For 7 crystals of space group C2/m, we calculated the degree of spin polarisation near the Fermi level, net spin moment per atom and density of states near the Fermi level. The calculations used LDA (VWN) and were carried out in FLEUR. The crystal structures were relaxed beforehand with PBEsol. No calculation was needed for the mean atomic mass. The chemical formula fixes it.

```
crystal   mean atomic mass (u)  degree of spin polarisation (%)  net moment per atom (μB)  DOS within 0.2 eV of the Fermi level (states/eV per atom)
Fe2Co3                    57.7                              7.8                      1.82                                                      1.401
Ta4Cr2N3                  96.6                              3.3                      0.10                                                      0.750
Co3Pt2                   113.4                             54.5                      1.17                                                      1.038
Co5Ir                     81.1                             24.2                      1.20                                                      1.479
Co3Ni2                    58.8                             67.3                      1.21                                                      1.008
Co3Pd2                    77.9                             71.5                      1.18                                                      0.971
Co5Pd2                    72.5                             67.8                      1.28                                                      1.069
```

The net spin moment per atom is largest for Fe2Co3 (1.82 μB) and smallest for Ta4Cr2N3 (0.10 μB). As a rule, the net spin moment per atom is smaller where the mean atomic mass is higher.

Co3Pt2 and Ta4Cr2N3 go against this tendency. Co3Pt2 has the higher mean atomic mass, 113.4 u against 96.6 u. Yet its net spin moment per atom is larger, 1.17 μB against 0.10 μB. Moving one element down its group yields the series Co3Ni2 1.21 μB, Co3Pd2 1.18 μB, Co3Pt2 1.17 μB. The net spin moment per atom goes down every time.